Crystals of space group F-43m: volume per atom, formation energy and density of states near the Fermi level

The table below lists the calculated volume per atom, formation energy and density of states near the Fermi level of 12 crystals of space group F-43m. All values were obtained with LDA in Quantum ESPRESSO.

```
crystal,volume per atom (Å³),formation energy (eV/atom),DOS within 0.2 eV of the Fermi level (states/eV per atom)
LiMgPtSn,15.98,-0.72,0.26
LiAgPtSn,15.80,-0.46,0.30
ZrGaIr4,15.87,-0.25,0.97
LiCdPtSn,16.60,-0.52,0.25
ZrAlIr4,15.81,-0.37,0.74
CsKWF6,16.84,-2.70,1.62
TiNbCu4,12.74,0.05,1.65
LiAlPtSn,15.57,-0.58,0.24
ZrZnIr4,15.72,-0.27,0.78
HfTaAl4,15.72,-0.32,0.43
AlNiWMo,13.76,0.08,0.84
HfTiAl4,15.88,-0.40,0.39
```

Of all the entries, CsKWF6 shows the largest volume per atom and TiNbCu4 the smallest: 16.84 Å³ against 12.74 Å³. As a rule, though not without exceptions, the formation energy falls as the volume per atom rises. The trend fails for ZrGaIr4 against LiAlPtSn: ZrGaIr4 leads in volume per atom (15.87 Å³ against 15.57 Å³), but its formation energy is higher (-0.25 eV/atom against -0.58 eV/atom). It should be kept in mind that such calculations say nothing about whether every one of these crystals can be synthesised. Some are known only as theoretical structures.